The table below holds calculated values of lattice parameter b and isotopically pure lattice thermal conductivity at 300 K for 7 crystals of space group Pnma. All of them come from PET-MAD-S 1.6 runs in UPET 0.3.1.

```json
[
  {"crystal": "CuPS", "b (Å)": 3.57, "lattice thermal conductivity at 300 K, single isotopes (W/(m K))": 9.2},
  {"crystal": "CaF2", "b (Å)": 3.57, "lattice thermal conductivity at 300 K, single isotopes (W/(m K))": 2.9},
  {"crystal": "CuAsS2", "b (Å)": 3.63, "lattice thermal conductivity at 300 K, single isotopes (W/(m K))": 2.8},
  {"crystal": "CuPSe", "b (Å)": 3.73, "lattice thermal conductivity at 300 K, single isotopes (W/(m K))": 7.2},
  {"crystal": "CuSbS2", "b (Å)": 3.81, "lattice thermal conductivity at 300 K, single isotopes (W/(m K))": 2.7},
  {"crystal": "CuBiS2", "b (Å)": 3.93, "lattice thermal conductivity at 300 K, single isotopes (W/(m K))": 2.2},
  {"crystal": "YCuS2", "b (Å)": 3.93, "lattice thermal conductivity at 300 K, single isotopes (W/(m K))": 2.2}
]
```

The isotopically pure lattice thermal conductivity at 300 K decreases steadily along CuAsS2 2.8 W/(m K), CuSbS2 2.7 W/(m K), CuBiS2 2.2 W/(m K), where only one element moves down its group. The table shows a tendency for the lattice parameter b to decrease as the isotopically pure lattice thermal conductivity at 300 K increases. CuPSe breaks the pattern relative to CaF2. Its isotopically pure lattice thermal conductivity at 300 K is higher (7.2 W/(m K) against 2.9 W/(m K)), and still its lattice parameter b is larger (3.73 Å against 3.57 Å).